For 18 crystals that contain indium, we calculated the Fermi velocities with LDA, running GPAW 26.7.0. Here is what came out. For the geometry, we relied on structures relaxed earlier with PBEsol. The mean atomic mass in the table follows from the formula alone, so no calculation was needed for it. As a caveat, this kind of calculation does not show which of these crystals can be made, and some exist only on paper.

| crystal | mean Fermi velocity (×10⁵ m/s) | mean atomic mass (u) |
|---|---|---|
| InSb (I-4m2) | 12.0 | 118 |
| InCuAuSn (P3m1) | 10.6 | 124 |
| Be3In (P-6m2) | 9.9 | 35 |
| InSb (P4/mmm) | 9.8 | 118 |
| InAlSb2 (Cm) | 9.1 | 96 |
| InCu (P3m1) | 8.9 | 89 |
| InAuPdSn (P3m1) | 7.9 | 134 |
| InSe (NiAs type) | 7.9 | 97 |
| InNiAuSn (P3m1) | 7.6 | 122 |
| InBSbAs (Pmm2) | 6.7 | 81 |
| InBi (P4/nmm) | 6.5 | 162 |
| GaInBi2 (P-4m2) | 6.3 | 151 |
| InNiAg2 (P3m1) | 5.6 | 97 |
| In2BiP (P3m1) | 3.4 | 117 |
| InAuTe2 (P3m1) | 3.3 | 142 |
| AgInTe2 (P3m1) | 2.9 | 119 |
| In2AsN (P-4m2) | 2.7 | 80 |
| NbMnInCo (F-43m) | 1.6 | 80 |

At the top end of the Fermi velocity column is InSb (I-4m2) (12.0 ×10⁵ m/s), and at the bottom end is NbMnInCo (1.6 ×10⁵ m/s). We see no clear relation between the mean atomic mass and the Fermi velocity in this table.